Single layers that contain bromine, calculated band gap and maximum atomic spin moment

For 11 single layers that contain bromine, band gap and maximum atomic spin moment were calculated with r2SCAN using the unnamed plane-wave code. The results are listed below. Crystal structures were relaxed beforehand with PBEsol.

\begin{tabular}{lrr}
\hline
crystal & band gap (eV) & max. spin moment of an atom (μB) \\
\hline
MnFeBr4 & 0.000 & 4.461 \\
MnCrS2Br2 & 0.000 & 3.721 \\
Cr2I5Br & 1.683 & 2.894 \\
CrIBr2 & 1.949 & 2.849 \\
Cr2IBr5 & 2.056 & 2.826 \\
CrBr3 & 2.314 & 2.811 \\
CrNiS2Br2 & 0.000 & 2.657 \\
CrCoS2Br2 & 0.152 & 2.650 \\
CoPd5Br2 & 0.000 & 2.445 \\
VPd5Br2 & 0.000 & 1.450 \\
NiPd5Br2 & 0.000 & 1.348 \\
\hline
\end{tabular}

Maximum atomic spin moment does not follow band gap in any clear way across this table. Of all entries, MnFeBr4 shows the largest maximum atomic spin moment and NiPd5Br2 the smallest: 4.461 μB against 1.348 μB.